## Films with (111) faces and their work function and density of states near the Fermi level

Listed here are 19 films with (111) faces with their work function and density of states near the Fermi level. All values were calculated with PBE in SIESTA.

| crystal | crystal structure | film | work function (eV) | DOS within 0.2 eV of the Fermi level (states/eV per atom) |
|---|---|---|---|---|
| LuH2(111) | – | 14 Å, H at the surface | 2.8 | 0.2 |
| Cu3Pt(111) | Cu3Au type | 8.6 Å | 5.0 | 0.4 |
| Ni2PtSi3(111) | – | 13 Å, Pt at the surface | 4.7 | 0.4 |
| Al3Ni(111) | Cu3Au type | 6.7 Å | 4.0 | 0.5 |
| Lu5H8N2(111) | – | 14 Å, N at the surface | 6.1 | 0.6 |
| Fe2Ni3Pd3(111) | – | 8 Å, Pd at the surface | 5.1 | 0.7 |
| Co(111) | fcc | 10.2 Å | 4.9 | 1.1 |
| NbRu3(111) | Cu3Au type | 4.5 Å | 4.4 | 1.3 |
| Ni2Cu(111) | – | 12 Å, Cu at the surface | 5.0 | 1.3 |
| La3In(111) | Cu3Au type | 8.8 Å | 2.4 | 1.3 |
| FeNi6Pt(111) | – | 8 Å, Fe at the surface | 4.8 | 1.4 |
| FeNi2(111) | – | 12 Å, Fe at the surface | 4.8 | 1.4 |
| AlNi6Pt(111) | – | 8 Å, Al at the surface | 4.8 | 1.5 |
| Ni2Pd(111) | – | 12 Å, Pd at the surface | 5.2 | 1.5 |
| Ti4Ta2Ni3(111) | – | 10 Å, Ta at the surface | 2.9 | 1.6 |
| Ni3Pt(111) | – | 8 Å, Pt at the surface | 5.1 | 1.7 |
| PtIr(111) | – | 9 Å, Ir at the surface | 5.3 | 2.0 |
| Ti2Ni(111) | antifluorite | 6.8 Å | 2.3 | 2.0 |
| Ti(111) | fcc | 4.7 Å | 3.7 | 2.1 |

The work function ranges from 2.3 eV for Ti2Ni(111) to 6.1 eV for Lu5H8N2(111). The work function and the density of states near the Fermi level show no clear relation in this table. Cu3Pt(111) and Ni3Pt(111) have nearly the same work function (5.0 eV and 5.1 eV) but clearly different values of density of states near the Fermi level (0.4 states/eV per atom and 1.7 states/eV per atom).